The following table gives calculated values of effective hole mass, effective electron mass and band gap for 10 crystals of three elements. The calculations were carried out in VASP 6.6.1 at the BLYP level. The geometries entering the calculations had been obtained earlier by relaxation with PBEsol. The mean atomic mass listed for each crystal follows from its formula alone and does not come from the calculations.

| crystal | structure | hole mass (mₑ) | mean atomic mass (u) | electron mass (mₑ) | band gap (eV) |
|---|---|---|---|---|---|
| Al5Ga2As7 | C2 | 0.198 | 57.06 | 0.09 | 1.48 |
| Ga5AsP4 | R3m | 0.201 | 54.74 | 0.10 | 1.29 |
| AlIn3O6 | R3 | 2.598 | 46.74 | 0.23 | 1.98 |
| Al5AsP4 | R3m | 0.383 | 33.37 | 0.35 | 1.53 |
| Li5BrCl4 | R-3m | 0.863 | 25.64 | 0.47 | 5.43 |
| Sc5In2N7 | C2/m | 0.882 | 39.46 | 0.50 | 0.96 |
| ZrSi3O8 | P3m1 | 1.721 | 25.29 | 0.71 | 4.56 |
| Si3SnO8 | P3m1 | 2.198 | 27.58 | 0.80 | 3.17 |
| CaTeO3 | P2_1/m | 6.440 | 43.14 | 1.04 | 2.94 |
| PbTeO3 | P2_1/m | 1.307 | 76.56 | 2.05 | 2.37 |

- The effective hole mass and the effective electron mass broadly rise together: crystals whose effective hole mass is larger usually also have a larger effective electron mass.
- Not all crystals follow the trend, as AlIn3O6 and Sc5In2N7 show. The effective hole mass is larger for AlIn3O6 (2.598 mₑ versus 0.882 mₑ), but the effective electron mass of AlIn3O6, 0.23 mₑ, is smaller than that of Sc5In2N7, 0.50 mₑ.
- At the upper end of the effective hole mass values stands CaTeO3 with 6.440 mₑ, and at the lower end stands Al5Ga2As7 with 0.198 mₑ.